Crystals that contain gallium, calculated effective hole mass, formation energy and effective electron mass

For 13 crystals that contain gallium, effective hole mass, formation energy and effective electron mass were calculated with HSE06 using VASP 6.6.1. The results are tabulated below.

```
crystal               hole mass (mₑ)  formation energy (eV/atom)  electron mass (mₑ)
Zn4AlGaAg2Se8 (Amm2)           0.378                     -0.7665               0.135
Mg2GaAgS4 (I-42m)              1.919                     -1.0930               0.237
SrAlGaS4 (P4/nbm)              0.859                     -1.4426               0.384
Al2GaCd3As3Se3 (Cm)            0.223                     -0.6399               0.102
NaGaSe2 (I-42d)                0.531                     -0.9893               0.231
Ga2Cu2TeS3 (C2)                0.396                     -0.6087               0.175
Al3Ga2InP6 (P3m1)              0.387                     -0.5633               0.312
AlGaTl2Se4 (I-42m)             0.544                     -0.7576               0.296
GaCuTe2 (I-42d)                0.227                     -0.4284               0.100
GaInP2 (P3m1)                  0.287                     -0.3714               0.186
GaCd2CuS4 (I-42m)              0.776                     -0.7099               0.176
AlGa2Cd3As3Se3 (Cm)            0.183                     -0.6028               0.083
GaIn6As7 (R3)                  0.074                     -0.3801               0.028
```

The formation energy ranges from -1.4426 eV/atom for SrAlGaS4 to -0.3714 eV/atom for GaInP2. The effective hole mass and the formation energy largely run against each other: a larger effective hole mass usually comes with a lower formation energy. One exception is Al3Ga2InP6 compared with Al2GaCd3As3Se3: its effective hole mass is larger (0.387 mₑ against 0.223 mₑ), but its formation energy is higher (-0.5633 eV/atom against -0.6399 eV/atom). GaInP2 is a further exception: its effective hole mass is larger than that of AlGa2Cd3As3Se3 (0.287 mₑ against 0.183 mₑ), yet its formation energy is higher (-0.3714 eV/atom against -0.6028 eV/atom). The mean formation energy is -0.4383 eV/atom for the 3 crystals that contain indium and -0.8039 eV/atom for the remainder.